For 7 crystals of two elements, the density and mean nearest-neighbour distance given here were obtained from PET-MAD-S 1.6 calculations carried out with UPET. The mean atomic mass is fixed by the formula of each crystal and is therefore not a calculated quantity.

| crystal | structure | mean atomic mass (u) | density (g/cm³) | mean nearest-neighbour distance (Å) |
|---|---|---|---|---|
| Ca2Sn | P6_3/mmc | 66 | 3.684 | 3.2628 |
| Mg5Cd | P-62m | 39 | 2.960 | 3.1070 |
| Al2Ga | CdI2 type | 41 | 4.214 | 2.8164 |
| ScPd3 | Cu3Au type | 91 | 9.637 | 2.8100 |
| AlW | R-3m | 105 | 11.482 | 2.7293 |
| Si5C3 | R3m | 22 | 2.965 | 1.8825 |
| LuB4 | P4/mbm | 44 | 7.436 | 1.8709 |

The density and the mean atomic mass tend to rise together: where the density is higher, the mean atomic mass is mostly higher too. Al2Ga and Ca2Sn go against this: Al2Ga has the higher density of the two (4.214 g/cm³ against 3.684 g/cm³), yet its mean atomic mass is lower (41 u against 66 u). The atoms of Ca2Sn take up more room than those of Al2Ga, 29.877 Å³ per atom compared with 16.248 Å³, and this is why Ca2Sn is the less dense crystal although its atoms are heavier. Density is simply mean atomic mass divided by volume per atom. At one end of the range stands AlW, whose density of 11.482 g/cm³ is the highest in the table, and at the other end Mg5Cd, with 2.960 g/cm³.